### Results for crystals of space group C2/c: band gaps

The following 9 crystals of space group C2/c are shown with band gaps. The calculations used r2SCAN+rVV10 and were run in VASP 6.6.1. The geometries come from an earlier relaxation with PBEsol. Unlike the other values, the mean atomic mass follows directly from the formula.

| crystal | mean atomic mass (u) | band gap (eV) |
|---|---|---|
| YNbO4 | 40.97 | 4.021 |
| NaLiV2O6 | 22.78 | 3.407 |
| LiSbO2 | 40.17 | 2.201 |
| KSbO2 | 48.21 | 2.172 |
| Ag2GeO2 | 64.07 | 1.475 |
| NaSi | 25.54 | 1.420 |
| TaW2Mo | 161.15 | 0.000 |
| TiSiGe | 49.53 | 0.000 |
| Rb3Bi2 | 134.87 | 0.000 |

In general, the higher the mean atomic mass, the smaller the band gap. Not every pair fits. For YNbO4 the mean atomic mass is 40.97 u, for NaSi it is 25.54 u, so YNbO4 has the higher mean atomic mass. Its band gap, 4.021 eV, is still larger than that of NaSi, 1.420 eV.